### Poisson's ratio, Young's modulus, formation energy and Debye temperature of crystals of three elements

The table lists the Poisson's ratio, Young's modulus, formation energy and Debye temperature of 14 crystals of three elements. All values were calculated with PET-OMAD-S in UPET.

| crystal | structure | Poisson's ratio | Young's modulus (GPa) | formation energy (eV/atom) | elastic Debye temperature (K) |
|---|---|---|---|---|---|
| Ta3NbC4 | Pmmm | 0.286 | 384.1 | -0.68 | 507.53 |
| VW2Si6 | Fmmm | 0.189 | 378.0 | -0.48 | 610.80 |
| Ti2PN | R-3m | 0.277 | 254.9 | -1.48 | 655.29 |
| HfRuSi | Pnma | 0.296 | 228.3 | -0.94 | 377.28 |
| Al3PN2 | I-4m2 | 0.295 | 176.6 | -0.96 | 677.89 |
| Ga3AlAs4 | P-43m | 0.258 | 93.3 | -0.34 | 321.62 |
| SrCaSi4 | P2/c | 0.238 | 91.9 | -0.42 | 409.85 |
| Ga3BiP2 | I-4m2 | 0.290 | 77.7 | -0.17 | 267.48 |
| Ca2As5P | Cm | 0.251 | 70.8 | -0.59 | 292.57 |
| Zn2TeSe | R-3m | 0.318 | 69.9 | -0.28 | 239.78 |
| AlInTe2 | I4/mcm | 0.243 | 40.6 | -0.35 | 182.23 |
| Li4HI3 | Pm-3m | 0.239 | 36.2 | -0.95 | 231.27 |
| RbKTe | half-Heusler | 0.280 | 15.8 | -0.99 | 132.61 |
| Cs3RbI4 | Pm-3m | 0.313 | 10.5 | -1.65 | 90.28 |

Ga3BiP2 has the highest formation energy in the table, -0.17 eV/atom. Cs3RbI4 has the lowest formation energy, -1.65 eV/atom. In this table the formation energy and the Poisson's ratio show no clear relation.